# The density of states near the Fermi level and defect formation energy of titanium vacancies in crystals that contain sulfur

This table gives calculated values of the density of states near the Fermi level and defect formation energy for 11 titanium vacancies in crystals that contain sulfur. The calculations were carried out with PBE+D3(BJ) in VASP.

\begin{tabular}{lrrrr}
\hline
crystal & crystal structure & defect & DOS within 0.4 eV of the Fermi level (states/eV per atom) & defect formation energy (eV) \\
\hline
TiSnTeS3 & P3m1 & Ti vacancy, cell of 23 atoms & 0.2 & 4.12 \\
TiSnSeS3 & Pm & Ti vacancy, cell of 23 atoms & 0.3 & 4.62 \\
TiMoSe3S & P3m1 & Ti vacancy (next to 6 Se), cell of 35 atoms & 0.3 & 4.81 \\
TiPt2Se4S2 & P3m1 & Ti vacancy, cell of 35 atoms & 0.3 & 5.27 \\
TiSeS & P3m1 & Ti vacancy, cell of 26 atoms & 0.3 & 6.01 \\
HfTiSe2S2 & P2/m & Ti vacancy, cell of 23 atoms & 0.4 & 6.57 \\
TiVS4 & P-3m1 & Ti vacancy, −2.4\% biaxial strain in the (0001) plane, cell of 23 atoms & 0.6 & 6.92 \\
ZrTiSe2S2 & P-3m1 & Ti vacancy, cell of 23 atoms & 0.5 & 7.22 \\
TiS2 & P-3m1 & Ti vacancy, cell of 26 atoms & 0.4 & 7.31 \\
TiTaSnS6 & P3m1 & Ti vacancy, cell of 35 atoms & 0.4 & 7.49 \\
LiTi3S6 & P-3m1 & Ti vacancy (site 1 of 2), cell of 29 atoms & 0.6 & 7.72 \\
\hline
\end{tabular}

Of all the entries, the Ti vacancy in TiSnTeS3 shows the lowest defect formation energy and the Ti vacancy in LiTi3S6 the highest, with values of 4.12 eV and 7.72 eV respectively. Crystals with a higher density of states near the Fermi level tend to have a higher defect formation energy as well, although the relation is not strict. The comparison of the Ti vacancy in TiVS4 with the Ti vacancy in TiTaSnS6 runs against this pattern. Although the Ti vacancy in TiVS4 has a higher density of states near the Fermi level (0.6 states/eV per atom versus 0.4 states/eV per atom), its defect formation energy of 6.92 eV is lower than that of the Ti vacancy in TiTaSnS6 (7.49 eV). Defect energies here refer to neutral defects and to atoms exchanged with the pure elements.